This table reports calculated formation energy, effective hole mass and effective electron mass for 10 crystals that contain gallium. All values come from PBE calculations performed in VASP.

```
crystal       structure  formation energy (eV/atom)  hole mass (mₑ)  electron mass (mₑ)
AlGaSnO5           P2/m                      −2.115             3.8                0.28
CaGa2Si2O8        P-3c1                      −2.535             2.8                0.45
YGa2BiO6             R3                      −2.067             1.9                0.67
Y4AlGa3N8            Pm                      −0.961             1.8                0.26
GaP            wurtzite                      −0.414             0.2                0.18
Ga3In2P5            R3m                      −0.312             0.2                0.07
Ga7As2P5            R3m                      −0.391             0.2                0.08
Al2Ga2SbAs2P         P2                      −0.338             0.1                0.07
Ga3As2P              Cm                      −0.356             0.1                0.04
AlGa7As7P            Cm                      −0.359             0.1                0.04
```

The data suggest an inverse tendency: where the formation energy is higher, the effective electron mass is usually smaller. Ga3In2P5 and Ga3As2P go against this tendency. Ga3In2P5 has the higher formation energy of the two (−0.312 eV/atom against −0.356 eV/atom). Yet its effective electron mass is larger: 0.07 mₑ against 0.04 mₑ. The mean formation energy is −2.239 eV/atom for the 3 entries that contain oxygen and −0.447 eV/atom for all other entries.